Survey of density, bulk modulus and elastic constant C33 across crystals of four elements

This table gives the density, bulk modulus and elastic constant C33 of 15 crystals of four elements. The values are results of calculations with MACE-MPA-0 in MACE 0.3.16. These calculations cannot tell us whether every crystal listed can be made. Some are known only on paper.

```
crystal             density (g/cm³)  bulk modulus (GPa)  C33 (GPa)
AlAgSnTe4 (I-4)                5.22                  25      37.65
GaCuBS4 (I-4)                  3.62                  50      67.32
MgZnGe2Sb4 (I-4)               4.86                  44      52.82
TiAlCuRh (P4mm)                7.14                 153     157.33
Mg4GeSnO8 (P3m1)               4.12                 103     285.76
CaSc2Si2O8 (P-3c1)             2.68                  78     114.97
TaV2MoP4 (P-6m2)               7.37                 212     392.34
HfNb2CN2 (P-3m1)               9.84                 268     386.76
YScIn2O6 (R3)                  5.71                 151     199.21
Nb2CrCN2 (P-3m1)               7.56                 245     337.96
HfSi2SnO8 (I-4m2)              6.06                 205     444.53
Zn3FeNi3Ge (P4mm)              8.22                 122     152.22
AlB3P2N2 (R3m)                 3.14                 178     345.79
Hf2TaC2N (P-3m1)              13.64                 302     511.32
Al2Ga3SbP4 (R3m)               3.79                  76     146.49
```

At the top of the range lies Hf2TaC2N, with a bulk modulus of 302 GPa. At the bottom lies AlAgSnTe4, with 25 GPa. Crystals with a higher bulk modulus tend to have a higher elastic constant C33 as well. The rule is not strict.

Compare TiAlCuRh and Mg4GeSnO8. The bulk modulus of TiAlCuRh is higher, at 153 GPa against 103 GPa. Yet its elastic constant C33 is lower: 157.33 GPa against 285.76 GPa. The 3 crystals that contain carbon have a mean bulk modulus of 272 GPa. For the others, the mean is 116 GPa.